Formation energy and density of states near the Fermi level for a set of crystals of space group P6_3/mmc that contain carbon

Listed are 8 crystals of space group P6_3/mmc that contain carbon and their formation energy and density of states near the Fermi level. The calculations used PBEsol and were carried out in VASP 6.6.1.

| crystal | formation energy (eV/atom) | DOS within 0.2 eV of the Fermi level (states/eV per atom) |
|---|---|---|
| Nb3C2 | -0.42 | 0.67 |
| Zr2HfC | -0.47 | 0.53 |
| ScMoC2 | -0.45 | 0.62 |
| Zr3C2 | -0.78 | 0.22 |
| Ti2GaC | -0.83 | 0.33 |
| Ta2AlC | -0.58 | 0.34 |
| Nb2GaC | -0.62 | 0.42 |
| Cr2AlC | -0.23 | 0.81 |

As a rule here, the formation energy is higher in crystals whose density of states near the Fermi level is higher. Not every crystal fits. Ti2GaC has the higher density of states near the Fermi level (0.33 states/eV per atom, against 0.22 states/eV per atom for Zr3C2) but the lower formation energy (-0.83 eV/atom, against -0.78 eV/atom). At one end of the formation energy column stands Cr2AlC with -0.23 eV/atom. At the other end stands Ti2GaC with -0.83 eV/atom.